**Computed values for crystals of four elements: maximum zone-centre phonon frequency without LO shift, mean nearest-neighbour distance and minimum optical phonon frequency**

For 10 crystals of four elements, the maximum zone-centre phonon frequency without LO shift, mean nearest-neighbour distance and minimum optical phonon frequency were calculated with PBEsol, using VASP, and are collected in the table below.

\begin{tabular}{lrrr}
\hline
crystal & max. phonon at Γ, no LO shift (cm⁻¹) & mean nearest-neighbour distance (Å) & min. optical phonon at Γ (cm⁻¹) \\
\hline
GaInCu2O4 (P2/m) & 678.70 & 1.892 & 49.0 \\
Zr2ZnPbO6 (P4/mmm) & 841.10 & 2.223 & -268.2 \\
Pb3BPO3 (P6\_3/mmc) & 1180.52 & 2.033 & 36.9 \\
In4SbAs2P (R3m) & 301.40 & 2.625 & 29.2 \\
ScAlInN3 (C2/m) & 661.07 & 2.136 & 116.4 \\
ZrInFeCo (F-43m) & 227.64 & 2.672 & 199.0 \\
TaNb2VN4 (Pmm2) & 660.28 & 2.157 & 184.7 \\
Tl2AgBiCl6 (Fm-3m) & 293.74 & 2.827 & -70.4 \\
ScInW2O8 (P-3m1) & 995.02 & 1.899 & 24.0 \\
Ba2TaInO6 (Fm-3m) & 816.03 & 2.191 & -41.1 \\
\hline
\end{tabular}

No crystal in the table has a mean nearest-neighbour distance above that of Tl2AgBiCl6, which is 2.827 Å, and none has one below that of GaInCu2O4, which is 1.892 Å. As a tendency, a larger mean nearest-neighbour distance goes with a lower maximum zone-centre phonon frequency without LO shift. A few crystals may depart from it. An exception can be seen in Zr2ZnPbO6 and ScAlInN3. With a mean nearest-neighbour distance of 2.223 Å against 2.136 Å, Zr2ZnPbO6 has the larger mean nearest-neighbour distance, and still its maximum zone-centre phonon frequency without LO shift is higher: 841.10 cm⁻¹ against 661.07 cm⁻¹ for ScAlInN3.

Any negative frequency in this table is an imaginary frequency. It indicates that this form of the structure is not stable.